Computed density of states near the Fermi level and maximum atomic spin moment for a set of point defects in crystals that contain tellurium

The density of states near the Fermi level and maximum atomic spin moment in this table belong to 6 point defects in crystals that contain tellurium and result from calculations with r2SCAN in the unnamed plane-wave code. The structures come from an earlier relaxation with rVV10, not with the method used here.

```
crystal     crystal structure                                      defect  DOS within 0.4 eV of the Fermi level (states/eV per atom)  max. spin moment of an atom (μB)
Cr2FeAuTe6                 R3  Cr vacancy (7-fold site), cell of 29 atoms                                                       0.59                             3.283
ZrMo3Te8                   Pm                  Fe-doped, cell of 24 atoms                                                       0.57                             2.669
NbMoTe4                 P-6m2                  Fe-doped, cell of 24 atoms                                                       0.52                             2.761
TiMoTe4                 P-6m2                                       25% V                                                       0.31                             1.623
VMoTe3S                  P3m1                   I-doped, cell of 24 atoms                                                       0.27                             1.475
VWTe2Se2                P-6m2                   I-doped, cell of 24 atoms                                                       0.21                             1.191
```

As the density of states near the Fermi level rises, the maximum atomic spin moment tends to rise too. Compare Fe-doped ZrMo3Te8 and Fe-doped NbMoTe4: the density of states near the Fermi level is 0.57 states/eV per atom for Fe-doped ZrMo3Te8 and 0.52 states/eV per atom for Fe-doped NbMoTe4, while the maximum atomic spin moment is 2.669 μB and 2.761 μB. So Fe-doped ZrMo3Te8 has the higher density of states near the Fermi level but a smaller maximum atomic spin moment. The Cr vacancy in Cr2FeAuTe6 has the highest density of states near the Fermi level in the table, 0.59 states/eV per atom, and I-doped VWTe2Se2 has the lowest, 0.21 states/eV per atom.